## Point defects in crystals that contain oxygen: maximum atomic spin moment and gap between filled and empty levels

Below are maximum atomic spin moment and gap between filled and empty levels of 13 point defects in crystals that contain oxygen, all computed with r2SCAN in the unnamed code. The geometries come from an earlier relaxation with PBEsol.

| crystal | crystal structure | defect | max. spin moment of an atom (μB) | gap between filled and empty levels (eV) |
|---|---|---|---|---|
| Li7BiO6 | R3 | Cl-doped, cell of 28 atoms | 0.172 | 0.297 |
| AlGa2InO6 | Cm | Cd-doped, cell of 30 atoms | 0.181 | 0.000 |
| ZrTiPb2O6 | Pmm2 | F-doped, cell of 40 atoms | 0.211 | 0.000 |
| Mg3Zn2O5 | R-3m | Mg vacancy (site 1 of 2), cell of 39 atoms | 0.220 | 0.000 |
| Y2TaNbO8 | P1 | P-doped, cell of 24 atoms | 0.229 | 0.826 |
| ScIn2Cu3O6 | C2/m | In vacancy, cell of 35 atoms | 0.286 | 0.000 |
| AlPO4 | I-4 | Al-on-P antisite, −1% biaxial strain in the (001) plane, cell of 30 atoms | 0.394 | 1.027 |
| NbVO5 | Cc | N-doped, cell of 28 atoms | 0.586 | 0.988 |
| Zn2CdO3 | Imm2 | Cu-doped, cell of 30 atoms | 0.651 | 0.089 |
| Ni3TeO6 | R3 | N-doped, cell of 40 atoms | 1.646 | 0.473 |
| MgCoGeO4 | Imma | Ge vacancy, cell of 27 atoms | 2.760 | 0.882 |
| Cu2O | Pn-3m | Mn-doped, cell of 24 atoms | 3.372 | 0.000 |
| V2Mn2O7 | C2/m | N-doped, cell of 33 atoms | 3.775 | 0.000 |

In this table, maximum atomic spin moment and gap between filled and empty levels show no clear relation. Of all entries, N-doped V2Mn2O7 has the largest maximum atomic spin moment (3.775 μB) and Cl-doped Li7BiO6 the smallest (0.172 μB).